**Results for crystals of two elements: elastic constant C33, volume per atom and formation energy**

Here you find 10 crystals of two elements, each with its elastic constant C33, volume per atom and formation energy. These numbers come from LDA calculations run in VASP.

```
crystal  structure  C33 (GPa)  volume per atom (Å³)  formation energy (eV/atom)
NbN         I4_1md      678.8                 10.50                     -1.5531
WO2         rutile      560.7                 10.83                     -2.3058
HfO2        rutile      516.0                 12.09                     -3.9405
NiIr3       P4/mmm      480.0                 13.04                      0.0229
Cr3Ge2       P-6m2      372.4                 13.22                      0.0355
AuPt          R-3m      331.2                 15.69                      0.0273
TiMo2    CdI2 type      288.3                 15.00                     -0.1502
ZnO       P4_2/mnm      254.1                 11.97                     -1.6860
NbAs        I4_1md      248.2                 16.90                     -0.7682
BaLi5       P6/mmm       18.2                 26.64                      0.0281
```

The elastic constant C33 and the volume per atom tend to move in opposite directions: where the elastic constant C33 is higher, the volume per atom is usually smaller. This does not hold for Cr3Ge2 and ZnO. The elastic constant C33 of Cr3Ge2 is higher (372.4 GPa against 254.1 GPa), but its volume per atom of 13.22 Å³ is larger than the 11.97 Å³ of ZnO. The elastic constant C33 is highest for NbN (678.8 GPa) and lowest for BaLi5 (18.2 GPa).